# Calculated effective hole mass, density and mean nearest-neighbour distance for a set of crystals that contain arsenic

Calculations with VASP 6.6.1 at the PBEsol+D3(BJ) level supply the effective hole mass, density and mean nearest-neighbour distance of the 8 crystals that contain arsenic assembled in the table.

| crystal | hole mass (mₑ) | density (g/cm³) | mean nearest-neighbour distance (Å) |
|---|---|---|---|
| Al4AsP3 (P-43m) | 0.32 | 2.79 | 2.365 |
| Mg2AsN3 (Cmc2_1) | 1.27 | 3.89 | 1.873 |
| MgGeAsP (I2_12_12_1) | 0.22 | 3.72 | 2.398 |
| AlGa2As3 (P6_3mc) | 0.16 | 4.89 | 2.429 |
| Al4As3P (Amm2) | 0.26 | 3.48 | 2.397 |
| Al4As3P (P-43m) | 0.26 | 3.48 | 2.394 |
| Al4SbAs3 (P-43m) | 0.21 | 3.97 | 2.476 |
| Al2In4As5P (P3m1) | 0.12 | 5.06 | 2.497 |

The data suggest that the mean nearest-neighbour distance is generally smaller in crystals whose effective hole mass is larger. One departure from the trend concerns Al4SbAs3 and AlGa2As3. Although the effective hole mass of Al4SbAs3 is larger, at 0.21 mₑ compared with 0.16 mₑ, its mean nearest-neighbour distance is larger, 2.476 Å against 2.429 Å. The effective hole mass spans the range from 0.12 mₑ for Al2In4As5P to 1.27 mₑ for Mg2AsN3.